What follows is a table of 8 crystals that contain zinc. The maximum zone-centre phonon frequency without LO shift and minimum direct gap in it were calculated at the r2SCAN level with the unnamed plane-wave code.

```
crystal      structure  max. phonon at Γ, no LO shift (cm⁻¹)  minimum direct gap (eV)
Zn2PN3          Cmc2_1                                991.40                     3.85
ZnAlNO          Pmc2_1                                778.79                     2.89
ZnSnO3             R3c                                700.36                     2.00
ZnTe               R3m                                198.28                     1.81
Zn3Cd3Se2S4       P3m1                                332.38                     1.66
HfZnCu2Se4       I-42m                                237.84                     1.18
ZnCd5Te6          P3m1                                182.22                     1.14
Zn2CdHg2Te5       Imm2                                177.02                     0.49
```

If you sort by maximum zone-centre phonon frequency without LO shift, Zn2PN3 comes out on top with 991.40 cm⁻¹ and Zn2CdHg2Te5 at the bottom with 177.02 cm⁻¹. As a rough rule, crystals with a higher maximum zone-centre phonon frequency without LO shift here also tend to have a larger minimum direct gap, though not in every case. For Zn3Cd3Se2S4 and ZnTe, the maximum zone-centre phonon frequency without LO shift is 332.38 cm⁻¹ and 198.28 cm⁻¹, and the minimum direct gap is 1.66 eV and 1.81 eV. Here the crystal with the higher maximum zone-centre phonon frequency without LO shift has the smaller minimum direct gap, against the tendency. The 3 crystals that contain tellurium have a mean maximum zone-centre phonon frequency without LO shift of 185.84 cm⁻¹, and the rest have a mean of 608.15 cm⁻¹.